# Point defects in crystals that contain platinum: calculated defect formation energy and maximum atomic spin moment

Here we look at 6 point defects in crystals that contain platinum. Their defect formation energy and maximum atomic spin moment, as listed below, are results of calculations with PBE, performed in Quantum ESPRESSO.

```
crystal	crystal structure	defect	defect formation energy (eV)	max. spin moment of an atom (μB)
MnPt	P4/mmm	Pt-on-Mn antisite, cell of 32 atoms	-0.438	3.67
FeNi6Pt	P4/mmm	Ni-on-Pt antisite, cell of 32 atoms	0.321	2.94
VPt3	Cu3Au type	B interstitial, cell of 33 atoms	0.883	1.58
TiPtSi	half-Heusler	Ti-on-Pt antisite, cell of 24 atoms	4.734	1.05
K2PtH6	Fm-3m	H vacancy, cell of 35 atoms	1.379	0.12
CoPtO2	R-3m	Pt vacancy, cell of 27 atoms	1.570	0.07
```

In most cases, a crystal whose defect formation energy is higher has a maximum atomic spin moment that is smaller. The tendency does not hold for every pair. Compare the Ti-on-Pt antisite in TiPtSi and the H vacancy in K2PtH6: the Ti-on-Pt antisite in TiPtSi has the higher defect formation energy (4.734 eV against 1.379 eV), while its maximum atomic spin moment is larger (1.05 μB against 0.12 μB). Of the crystals in the table, the Pt-on-Mn antisite in MnPt has the largest maximum atomic spin moment, 3.67 μB, and the Pt vacancy in CoPtO2 has the smallest, 0.07 μB. The defect energies below are for neutral defects, with atoms exchanged with the pure elements.